### Crystals that contain aluminium: calculated maximum zone-centre phonon frequency without LO shift, volume per atom, minimum optical phonon frequency and formation energy

Using PET-MAD-S 1.6+D3(BJ) in UPET, we computed the maximum zone-centre phonon frequency without LO shift, volume per atom, minimum optical phonon frequency and formation energy of 8 crystals that contain aluminium. The table summarizes what came out.

```json
[
  {"crystal": "Al3Sb2As", "structure": "P3m1", "max. phonon at Γ, no LO shift (cm⁻¹)": 361.54, "volume per atom (Å³)": 26.9, "min. optical phonon at Γ (cm⁻¹)": 47, "formation energy (eV/atom)": -0.3113},
  {"crystal": "Al2Cu2SeS3", "structure": "C2", "max. phonon at Γ, no LO shift (cm⁻¹)": 435.18, "volume per atom (Å³)": 18.8, "min. optical phonon at Γ (cm⁻¹)": 64, "formation energy (eV/atom)": -0.9484},
  {"crystal": "Al3Ga5S8", "structure": "P3m1", "max. phonon at Γ, no LO shift (cm⁻¹)": 444.80, "volume per atom (Å³)": 21.5, "min. optical phonon at Γ (cm⁻¹)": 16, "formation energy (eV/atom)": -0.9375},
  {"crystal": "InAlN2", "structure": "R-3m", "max. phonon at Γ, no LO shift (cm⁻¹)": 663.94, "volume per atom (Å³)": 10.3, "min. optical phonon at Γ (cm⁻¹)": 200, "formation energy (eV/atom)": -0.6403},
  {"crystal": "AlGa2B3N6", "structure": "Amm2", "max. phonon at Γ, no LO shift (cm⁻¹)": 1489.85, "volume per atom (Å³)": 11.8, "min. optical phonon at Γ (cm⁻¹)": -144, "formation energy (eV/atom)": -0.6668},
  {"crystal": "Al2B4SbN5", "structure": "Amm2", "max. phonon at Γ, no LO shift (cm⁻¹)": 1650.35, "volume per atom (Å³)": 13.3, "min. optical phonon at Γ (cm⁻¹)": -217, "formation energy (eV/atom)": -0.1866},
  {"crystal": "Al2B4AsN5", "structure": "Amm2", "max. phonon at Γ, no LO shift (cm⁻¹)": 1673.75, "volume per atom (Å³)": 13.1, "min. optical phonon at Γ (cm⁻¹)": -172, "formation energy (eV/atom)": -0.3587},
  {"crystal": "Al2B4PN5", "structure": "Amm2", "max. phonon at Γ, no LO shift (cm⁻¹)": 1689.08, "volume per atom (Å³)": 12.7, "min. optical phonon at Γ (cm⁻¹)": -184, "formation energy (eV/atom)": -0.4238}
]
```

The minimum optical phonon frequency spans a range from −217 cm⁻¹ for Al2B4SbN5 up to 200 cm⁻¹ for InAlN2. The table shows an inverse tendency between minimum optical phonon frequency and maximum zone-centre phonon frequency without LO shift. A higher minimum optical phonon frequency mostly comes with a lower maximum zone-centre phonon frequency without LO shift. A counterexample: InAlN2 (minimum optical phonon frequency 200 cm⁻¹, maximum zone-centre phonon frequency without LO shift 663.94 cm⁻¹) and Al3Sb2As (minimum optical phonon frequency 47 cm⁻¹, maximum zone-centre phonon frequency without LO shift 361.54 cm⁻¹). The minimum optical phonon frequency of InAlN2 is higher, yet its maximum zone-centre phonon frequency without LO shift is higher. For Al2B4PN5 −184 cm⁻¹, Al2B4AsN5 −172 cm⁻¹, Al2B4SbN5 −217 cm⁻¹, where only one element changes down a group of the periodic table, the minimum optical phonon frequency is not monotonic. Splitting the table by whether the crystals contain boron gives a mean minimum optical phonon frequency of −179 cm⁻¹ for those 4 crystals and 82 cm⁻¹ for the rest. Check the table for negative phonon frequencies before using a structure. A negative value stands for an imaginary frequency, and so the structure is not stable in this form.